**Density of states near the Fermi level, density and Fermi velocity across crystals that contain lanthanum**

For 9 crystals that contain lanthanum, the density of states near the Fermi level, density and Fermi velocity were calculated with SCAN. The calculations were run in VASP, and the results are collected in the table below.

<table>
<tr><th>crystal</th><th>structure</th><th>DOS within 0.2 eV of the Fermi level (states/eV per atom)</th><th>density (g/cm³)</th><th>mean Fermi velocity (×10⁵ m/s)</th></tr>
<tr><td>LaPd3</td><td>Cu3Au type</td><td>0.23</td><td>10.4</td><td>7.866</td></tr>
<tr><td>Li2LaIn</td><td>Heusler</td><td>0.25</td><td>5.0</td><td>4.114</td></tr>
<tr><td>LaInAg2</td><td>Heusler</td><td>0.35</td><td>8.4</td><td>6.982</td></tr>
<tr><td>LaO</td><td>rock salt</td><td>0.48</td><td>7.6</td><td>7.364</td></tr>
<tr><td>LaS</td><td>rock salt</td><td>0.53</td><td>5.6</td><td>7.502</td></tr>
<tr><td>LaSe</td><td>rock salt</td><td>0.58</td><td>6.4</td><td>7.148</td></tr>
<tr><td>La2MgTl</td><td>Heusler</td><td>0.90</td><td>6.8</td><td>2.210</td></tr>
<tr><td>Li3La</td><td>Fm-3m</td><td>1.08</td><td>2.5</td><td>2.359</td></tr>
<tr><td>Li3La</td><td>Cu3Au type</td><td>1.32</td><td>2.4</td><td>1.322</td></tr>
</table>

The density of states near the Fermi level ranges from 0.23 states/eV per atom for LaPd3 to 1.32 states/eV per atom for Li3La (Cu3Au type). A higher density of states near the Fermi level usually goes together with a lower Fermi velocity in this table. The tendency does not hold for LaS and Li2LaIn: LaS has the higher density of states near the Fermi level, 0.53 states/eV per atom against 0.25 states/eV per atom, but a higher Fermi velocity, 7.502 ×10⁵ m/s against 4.114 ×10⁵ m/s. Averaged over the 3 crystals that contain lithium, the density of states near the Fermi level is 0.88 states/eV per atom. The remaining crystals average 0.51 states/eV per atom.